Crystals of space group Pmm2 that contain nitrogen: volume per atom and density

Calculations with r2SCAN in VASP gave the volume per atom and density of 6 crystals of space group Pmm2 that contain nitrogen. The table shows the results. The mean atomic mass is set by the formula of each crystal. The calculations do not affect it.

```
crystal     volume per atom (Å³)  density (g/cm³)  mean atomic mass (u)
Na2PC2N                   19.462            1.635                  19.2
Sc3AlIn2N6                11.421            5.761                  39.6
Zr2HfTiN4                 11.332            8.515                  58.1
TaWMo2N4                  10.336           12.305                  76.6
WMo3N2                    12.014           11.511                  83.3
Ta5MoN6                   10.703           14.024                  90.4
```

- The volume per atom is largest for Na2PC2N, at 19.462 Å³. It is smallest for TaWMo2N4, at 10.336 Å³.
- In most cases, a higher density comes with a smaller volume per atom.
- WMo3N2 and Sc3AlIn2N6 go against this trend. WMo3N2 has the higher density of the two, 11.511 g/cm³ against 5.761 g/cm³. Yet its volume per atom is larger: 12.014 Å³ against 11.421 Å³.
- WMo3N2 is denser than Sc3AlIn2N6, although its volume per atom is larger. The reason is that its atoms are heavier on average: 83.3 u against 39.6 u.